# Maximum gap near the Fermi level, distance to the site's neighbours and change in volume per atom of point defects in crystals that contain indium

The table below lists the maximum gap near the Fermi level, distance to the site's neighbours and change in volume per atom of 6 point defects in crystals that contain indium, calculated with PBEsol in ABINIT.

| crystal | crystal structure | defect | max. gap near the Fermi level (eV) | mean distance to neighbours (Å) | change in volume (%) |
|---|---|---|---|---|---|
| ScAl2InO6 | R3 | Ga-doped, cell of 40 atoms | 3.40 | 1.994 | 1.10 |
| Al2InN3 | P3m1 | 25% Sn | 1.17 | 2.085 | 0.47 |
| Sc2InN3 | P-3m1 | 16.7% O | 0.59 | 2.379 | 1.03 |
| AlIn3P4 | P-42m | 25% Se, −2.4% biaxial strain in the (001) plane | 0.68 | 2.652 | 4.12 |
| GaInO3 | R3c | Sn-doped, cell of 40 atoms | 1.49 | 2.122 | 1.14 |
| YScIn2N4 | Pm | 12.5% C | 0.58 | 2.349 | 1.35 |

On the whole, the maximum gap near the Fermi level is smaller where the distance to the site's neighbours is larger. The trend does not hold everywhere. Compare AlIn3P4 with 25% Se and YScIn2N4 with 12.5% C, with a distance to the site's neighbours of 2.652 Å and 2.349 Å respectively. Although AlIn3P4 with 25% Se has the larger distance to the site's neighbours, its maximum gap near the Fermi level of 0.68 eV is larger than the 0.58 eV found for YScIn2N4 with 12.5% C. At the top of the range for maximum gap near the Fermi level is Ga-doped ScAl2InO6, with 3.40 eV. At the bottom is YScIn2N4 with 12.5% C, with 0.58 eV. The 3 crystals that contain nitrogen have a mean maximum gap near the Fermi level of 0.78 eV, compared with 1.86 eV for the others.